## Maximum gap near the Fermi level, distance to the site's neighbours and change in volume per atom of mercury-doped crystals

For 8 mercury-doped crystals we calculated the maximum gap near the Fermi level, distance to the site's neighbours and change in volume per atom with r2SCAN, using the unnamed code, and collected the results in the table below.

| crystal | crystal structure | defect | max. gap near the Fermi level (eV) | mean distance to neighbours (Å) | change in volume (%) |
|---|---|---|---|---|---|
| CdSe | wurtzite | Hg-doped, cell of 36 atoms | 0.99 | 2.6779 | 0.153 |
| Al8SbAs7 | C2 | Hg-doped, cell of 32 atoms | 1.47 | 2.6525 | 1.095 |
| Li2O | antifluorite | Hg-doped, cell of 48 atoms | 2.26 | 2.3566 | 6.580 |
| ZnS | P6_3mc | Hg-doped, cell of 48 atoms | 2.43 | 2.5083 | 1.210 |
| LiNbO3 | R-3 | Hg-doped, cell of 40 atoms | 3.11 | 2.4488 | 5.189 |
| Al3InO6 | R3 | Hg-doped, cell of 40 atoms | 3.13 | 2.2394 | 2.795 |
| MgS | P6_3mc | Hg-doped, cell of 48 atoms | 3.29 | 2.5609 | 0.559 |
| Al2O3 | R-3c | Hg-doped, cell of 70 atoms | 4.75 | 2.1922 | 2.207 |

As a rule, the change in volume per atom is smaller where the distance to the site's neighbours is larger. This is a tendency, not a strict law. Compare Hg-doped Li2O with Hg-doped Al2O3. Although Hg-doped Li2O has the larger distance to the site's neighbours (2.3566 Å, against 2.1922 Å), its change in volume per atom of 6.580 % is larger than the 2.207 % of Hg-doped Al2O3. Averaging the distance to the site's neighbours over the 4 crystals that contain oxygen gives 2.3093 Å. The same average over the other crystals gives 2.5999 Å.